## Films with (10-10) faces and their work function and density of states near the Fermi level

For 11 films with (10-10) faces, work function and density of states near the Fermi level were calculated with VASP 6.6.1 at the PBEsol level, and the results are collected below.

| crystal | crystal structure | film | work function (eV) | DOS within 0.2 eV of the Fermi level (states/eV per atom) |
|---|---|---|---|---|
| La2Y(10-10) | – | 10 Å, Y at the surface | 3.326 | 2.026 |
| NiAs(10-10) | NiAs type | 6.2 Å | 4.971 | 0.818 |
| Ta2C(10-10) | – | 11 Å, Ta at the surface | 3.700 | 0.688 |
| InNi(10-10) | – | 8 Å, In at the surface | 4.201 | 0.668 |
| Ni4Te3S(10-10) | – | 14 Å, S at the surface | 5.313 | 0.663 |
| CrPtTe4(10-10) | P-3m1 | 10.3 Å | 4.926 | 0.552 |
| PtTe(10-10) | NiAs type | 11.0 Å | 4.656 | 0.515 |
| PtPb(10-10) | NiAs type | 11.2 Å | 4.094 | 0.475 |
| ZnNiTe2(10-10) | P-3m1 | 7.3 Å | 4.730 | 0.473 |
| Au2PdSn(10-10) | – | 8 Å, Pd at the surface | 5.157 | 0.430 |
| LiCdCu2(10-10) | P6_3/mmc | 11.0 Å | 4.165 | 0.330 |

Here, density of states near the Fermi level seems unrelated to work function. For density of states near the Fermi level, the range runs from 0.330 states/eV per atom for LiCdCu2(10-10) up to 2.026 states/eV per atom for La2Y(10-10).